**A computational survey of elastic constant C13, transverse speed of sound and minimum optical phonon frequency in crystals of three elements**

The table lists the elastic constant C13, transverse speed of sound and minimum optical phonon frequency of 13 crystals of three elements, calculated at the PET-OMat-S level with UPET 0.3.1.

```
crystal            C13 (GPa)  transverse speed of sound (km/s)  min. optical phonon at Γ (cm⁻¹)
Zr2MoN3 (P-3m1)          198                              3.35                           134.72
CoW4P (P4/mcc)           195                              2.48                            86.38
NbZnNi2 (P4/mmm)         138                              2.86                           143.37
Hf5GeN8 (R-3m)           128                              2.66                            49.94
Co5Ni2Pt3 (P3m1)         125                              2.23                            15.91
Zr2BC (R-3m)             124                              4.00                           177.99
CoNi2Pd (P-6m2)          117                              2.73                            75.17
CdNi2O4 (I4_1/a)         115                              2.53                           110.46
Co2Ni3Si10 (R-3m)        110                              3.16                            58.85
Si3Pb3N8 (R3)            100                              2.54                            61.03
NbMnSb2 (P-3m1)           74                              2.55                           137.85
Sc5NiAg4 (P4/mmm)         73                              2.19                            45.11
Cd5Te2S3 (R3m)            30                              1.69                            21.61
```

Crystals with a higher minimum optical phonon frequency tend to have a higher transverse speed of sound. A counterexample is given by CoW4P and Hf5GeN8. With a minimum optical phonon frequency of 86.38 cm⁻¹, CoW4P exceeds Hf5GeN8 (49.94 cm⁻¹) in this respect, but its transverse speed of sound, 2.48 km/s, is lower than the 2.66 km/s found for Hf5GeN8. Of all entries, Zr2BC shows the highest transverse speed of sound, 4.00 km/s, whereas the transverse speed of sound of Cd5Te2S3, 1.69 km/s, is the lowest.